Calculations with TPSS in VASP 6.6.1 give the band gaps of the 8 crystals of space group Cm that contain nitrogen listed here. Structural relaxation was done beforehand with PBE, a different method from that of the calculations themselves. The mean atomic mass in the table is not a result of the calculations but follows directly from the chemical formula. Calculations of this kind do not show whether all of these crystals can be made, and some of them exist only on paper.

| crystal | band gap (eV) | mean atomic mass (u) |
|---|---|---|
| Ta3WC2N2 | 0.0 | 97.34 |
| Zr4HfTaNbN7 | 0.0 | 65.38 |
| Zr3HfC2N2 | 0.0 | 63.02 |
| AlGaIn2N4 | 0.7 | 47.80 |
| Al3GaIn2N6 | 1.4 | 38.70 |
| AlGa5N6 | 2.0 | 38.30 |
| Y2Al3GaN6 | 2.0 | 34.38 |
| Al4GaInN6 | 2.2 | 31.38 |

On average, the band gap is 1.7 eV for the 5 crystals that contain gallium and 0.0 eV for the rest. The band gap and the mean atomic mass broadly move in opposite directions: where the band gap is larger, the mean atomic mass is mostly lower.